Computed transverse speed of sound, longitudinal speed of sound and Poisson's ratio of crystals of space group Cmmm

This entry records transverse speed of sound, longitudinal speed of sound and Poisson's ratio of 9 crystals of space group Cmmm. The values were calculated with MACE-MPA-0, using MACE.

```
crystal     transverse speed of sound (km/s)  longitudinal speed of sound (km/s)  Poisson's ratio
CaZnO2                                 2.052                               5.339            0.413
Ba2CaNb3O9                             3.170                               6.440            0.340
Ba3Ni                                  1.104                               2.200            0.332
BiSbO4                                 2.773                               5.461            0.326
ZrHf3O8                                3.492                               6.456            0.293
Ti3NbN4                                4.801                               8.566            0.271
MnFe2Ni5                               3.409                               6.082            0.271
Mg5HgO6                                3.748                               6.648            0.267
NaLiTa2O6                              3.919                               6.464            0.209
```

Of the crystals listed, CaZnO2 had the highest Poisson's ratio, 0.413, and NaLiTa2O6 the lowest Poisson's ratio, 0.209. In most pairs of crystals, the one with the higher transverse speed of sound had the lower Poisson's ratio. Against this tendency, Ti3NbN4 had a higher transverse speed of sound than Mg5HgO6 (4.801 km/s and 3.748 km/s) but a higher Poisson's ratio (0.271 and 0.267).